Crystals of space group P6_3/mmc that contain carbon and their calculated volume per atom and density

The volume per atom and density given below for 10 crystals of space group P6_3/mmc that contain carbon come from calculations with PBE in Quantum ESPRESSO 7.5. Unlike the other columns, the mean atomic mass comes straight from the chemical formula and was not calculated.

<table>
<tr><th>crystal</th><th>mean atomic mass (u)</th><th>volume per atom (Å³)</th><th>density (g/cm³)</th></tr>
<tr><td>ZrC</td><td>51.6</td><td>15.4</td><td>5.6</td></tr>
<tr><td>Zr2SnC</td><td>78.3</td><td>18.1</td><td>7.2</td></tr>
<tr><td>Ti3SiC2</td><td>32.6</td><td>12.1</td><td>4.5</td></tr>
<tr><td>Ta3AlC2</td><td>99.0</td><td>13.4</td><td>12.3</td></tr>
<tr><td>Ta2InC</td><td>122.2</td><td>15.7</td><td>12.9</td></tr>
<tr><td>Zr2CS</td><td>56.6</td><td>15.5</td><td>6.1</td></tr>
<tr><td>Ti2CS</td><td>35.0</td><td>12.5</td><td>4.6</td></tr>
<tr><td>Ti3AlC2</td><td>32.4</td><td>12.8</td><td>4.2</td></tr>
<tr><td>V4ZnC3</td><td>38.1</td><td>10.5</td><td>6.0</td></tr>
<tr><td>Nb2GaC</td><td>66.9</td><td>14.6</td><td>7.6</td></tr>
</table>

The mean atomic mass and the volume per atom broadly rise together: a higher mean atomic mass usually comes with a larger volume per atom. Ta3AlC2 and Zr2CS go against this tendency: with a mean atomic mass of 99.0 u, Ta3AlC2 exceeds Zr2CS (56.6 u) in this respect, yet its volume per atom, 13.4 Å³, is smaller than that of Zr2CS, 15.5 Å³. For the 3 crystals that contain zirconium, the mean volume per atom comes to 16.3 Å³, and for the rest it comes to 13.1 Å³.